## Point defects in crystals that contain magnesium: change in volume per atom and distance to the site's neighbours

The change in volume per atom and distance to the site's neighbours tabulated here were calculated for 10 point defects in crystals that contain magnesium. The calculations used SevenNet-0 and were run in SevenNet.

```
crystal     crystal structure                                              defect  change in volume (%)  mean distance to neighbours (Å)
Mg                        hcp                          Ag-doped, cell of 36 atoms                −1.490                             3.12
MgTe                 wurtzite  5.56% P, −0.75% biaxial strain in the (0001) plane                −1.134                             2.49
MgMnO2                   C2/m                          Cr-doped, cell of 32 atoms                −0.356                             2.23
MgCdTe2                 P-4m2                                            12.5% In                 0.366                             2.91
KMgH3        cubic perovskite                          Rb-doped, cell of 40 atoms                 0.767                             2.87
Mg8SiGe3                Pm-3m                          In-doped, cell of 24 atoms                 0.877                             2.83
Mg8Se5S3                  R3m                                            11.1% As                 0.969                             2.60
MgSe                      R3m                           I-doped, cell of 24 atoms                 1.888                             2.87
MgCu2GeTe4              I-42m                          Cd-doped, cell of 32 atoms                 2.103                             2.83
MgHgSe2                  P3m1                                              25% Sb                 6.171                             2.78
```

In terms of distance to the site's neighbours, Ag-doped Mg (3.12 Å) and Cr-doped MgMnO2 (2.23 Å) mark the two ends of the range. There is no evident trend linking the change in volume per atom to the distance to the site's neighbours across these entries.